A table of films with (10-10) faces that contain nickel with their mean nearest-neighbour distance and surface energy

In the table, 7 films with (10-10) faces that contain nickel appear with their mean nearest-neighbour distance and surface energy. Each value was calculated with PET-OMat-S in UPET 0.3.1.

```
crystal,crystal structure,film,mean nearest-neighbour distance (Å),surface energy (J/m²)
NiRuSi(10-10),P-62m,11.5 Å,2.39,2.06
NiSb(10-10),NiAs type,13.7 Å,2.55,0.89
Ni2P(10-10),P-62m,20.1 Å,2.23,1.27
Fe2Ni(10-10),P-3m1,7.0 Å,2.41,2.11
NiTe2(10-10),CdI2 type,9.9 Å,2.54,0.38
NiTe(10-10),NiAs type,10.3 Å,2.60,0.45
ZnNiTe2(10-10),P-3m1,11.0 Å,2.66,0.18
```

Crystals with a larger mean nearest-neighbour distance mostly had a lower surface energy, though the tendency was not strict. For Fe2Ni(10-10) compared with Ni2P(10-10), the tendency was reversed. The mean nearest-neighbour distance was 2.41 Å against 2.23 Å, while the surface energy was 2.11 J/m² against 1.27 J/m², so Fe2Ni(10-10) had the larger mean nearest-neighbour distance and still the higher surface energy. At one end of the range stood Fe2Ni(10-10), with a surface energy of 2.11 J/m², the highest surface energy in the table. At the other end stood ZnNiTe2(10-10), with 0.18 J/m².